Computed shear modulus and transverse speed of sound, crystals that contain germanium

I ran PBE calculations in VASP for 14 crystals that contain germanium and collected their shear modulus and transverse speed of sound in the table below.

| crystal | structure | shear modulus (GPa) | transverse speed of sound (km/s) |
|---|---|---|---|
| MgZnGeO4 | Imma | 79.92 | 4.0 |
| HfSiGeSnO8 | Pmmm | 101.91 | 3.9 |
| SiGe | P-3m1 | 53.91 | 3.8 |
| GeSnN2 | R-3m | 68.31 | 3.2 |
| ZrHfGeO6 | P3m1 | 73.17 | 3.1 |
| ZrHfTiGeO8 | P2 | 48.70 | 3.0 |
| SiGe2Sn | P-4m2 | 38.28 | 2.8 |
| Ge7Sn | P-43m | 38.78 | 2.8 |
| ZnGeAs2 | I-42d | 36.82 | 2.7 |
| Ge2TeSe | R-3m | 42.19 | 2.7 |
| GeSnO4 | F-43m | 18.43 | 2.6 |
| ZrGeTe | P4/nmm | 32.25 | 2.1 |
| Ge2SnTeSe2 | P3m1 | 22.12 | 2.0 |
| ZrWGe | P3m1 | 34.36 | 1.8 |

As a rule in this table, a higher transverse speed of sound goes together with a higher shear modulus. I note GeSnO4 against ZrWGe as an exception: the transverse speed of sound is 2.6 km/s vs. 1.8 km/s, so the transverse speed of sound of GeSnO4 is higher, while its shear modulus, 18.43 GPa, is lower than the 34.36 GPa I get for ZrWGe. Averaged over the 3 crystals that contain tellurium, the transverse speed of sound is 2.3 km/s. For the rest it is 3.1 km/s. I get the highest transverse speed of sound for MgZnGeO4, at 4.0 km/s, and the lowest transverse speed of sound for ZrWGe, at 1.8 km/s.